Crystals that contain molybdenum: density and mean nearest-neighbour distance

For 13 crystals that contain molybdenum, we calculated density and mean nearest-neighbour distance with MACE-MPA-0, using MACE. The results are given in the following table. Unlike the other columns, the mean atomic mass is taken from the formula and not from the calculations.

```
crystal	density (g/cm³)	mean atomic mass (u)	mean nearest-neighbour distance (Å)
WMoC (Pnc2)	12.8	97.3	2.11
WMo7 (P2/m)	11.3	106.9	2.73
RuMo (P3m1)	11.0	98.5	2.67
TiNb3Ru5Mo (Pm)	9.9	92.8	2.64
CoMo (R-3m)	9.6	77.4	2.64
NiMo (CsCl type)	9.6	77.3	2.59
FeMo3N4 (P2/m)	8.7	50.0	2.12
MoSb (NiAs type)	8.4	108.9	2.73
Zr3NbMo2N6 (Cm)	7.7	53.5	2.22
HfTi2MoO8 (Imm2)	5.9	41.5	1.98
Li2MoSnO6 (R3)	5.0	32.5	1.97
Sc2MoN2O2 (P-6m2)	4.6	35.1	2.12
MoSi7C8 (R3m)	3.7	24.3	1.90
```

There is a general tendency for the mean nearest-neighbour distance to be larger in crystals whose mean atomic mass is higher. Not every pair follows the rule. For WMoC the mean atomic mass is 97.3 u and for NiMo it is 77.3 u, yet the mean nearest-neighbour distance of WMoC (2.11 Å) is smaller than that of NiMo (2.59 Å). WMoC and RuMo have nearly the same mean atomic mass (97.3 u and 98.5 u), but their mean nearest-neighbour distance differs clearly: 2.11 Å against 2.67 Å.